### Crystals of three elements compared by minimum direct gap, formation energy and Debye temperature

This table covers 6 crystals of three elements. It shows minimum direct gap, formation energy and Debye temperature. Each value is a PBEsol result from Quantum ESPRESSO.

| crystal | structure | minimum direct gap (eV) | formation energy (eV/atom) | elastic Debye temperature (K) |
|---|---|---|---|---|
| MgPbS2 | Pmmn | 1.442 | −0.9618 | 286 |
| GaIn3P4 | Amm2 | 0.541 | −0.2361 | 319 |
| TiCdN2 | I-42d | 2.558 | −0.7651 | 397 |
| NaYF4 | R-3m | 6.774 | −3.6726 | 402 |
| ZnBeS2 | I-42d | 2.974 | −0.9598 | 482 |
| ScGaO3 | R32 | 3.971 | −2.7321 | 616 |

Compare the two ends. ScGaO3 shows the highest Debye temperature, 616 K. MgPbS2 shows the lowest Debye temperature, 286 K. As a rule, a higher Debye temperature goes with a larger minimum direct gap. Some crystals may not follow it. Take GaIn3P4 and MgPbS2. GaIn3P4 has the higher Debye temperature, 319 K against 286 K. But its minimum direct gap is smaller, 0.541 eV against 1.442 eV.